Minimum direct gap and mean nearest-neighbour distance of crystals that contain germanium

Below are minimum direct gap and mean nearest-neighbour distance of 11 crystals that contain germanium. All values were calculated with PBE+D3 in CP2K 2026.2.

\begin{tabular}{lrrr}
\hline
crystal & structure & minimum direct gap (eV) & mean nearest-neighbour distance (Å) \\
\hline
GeO2 & Fddd & 3.033 & 1.74 \\
GeO2 & P6\_222 & 2.957 & 1.75 \\
GeSiC2 & R3m & 2.205 & 1.78 \\
GeO2 & P4\_2/nmc & 2.247 & 1.80 \\
Si2GeSnO8 & Pmmm & 1.895 & 1.84 \\
GeO2 & I4\_1/amd & 2.314 & 1.89 \\
MgGe2PbN4 & Cm & 1.158 & 1.95 \\
BaGeF6 & R-3m & 5.399 & 1.97 \\
MgIn2GeO6 & R3 & 1.794 & 2.00 \\
In2CdGeO6 & R3 & 0.977 & 2.02 \\
PbGeO3 & R32 & 0.850 & 2.07 \\
\hline
\end{tabular}

Minimum direct gap tends to be smaller where mean nearest-neighbour distance is larger. One exception: the mean nearest-neighbour distance of BaGeF6 is larger than that of GeSiC2, 1.97 Å against 1.78 Å, yet its minimum direct gap, 5.399 eV, is larger than 2.205 eV. Mean nearest-neighbour distance spans from 1.74 Å for GeO2 (Fddd) to 2.07 Å for PbGeO3.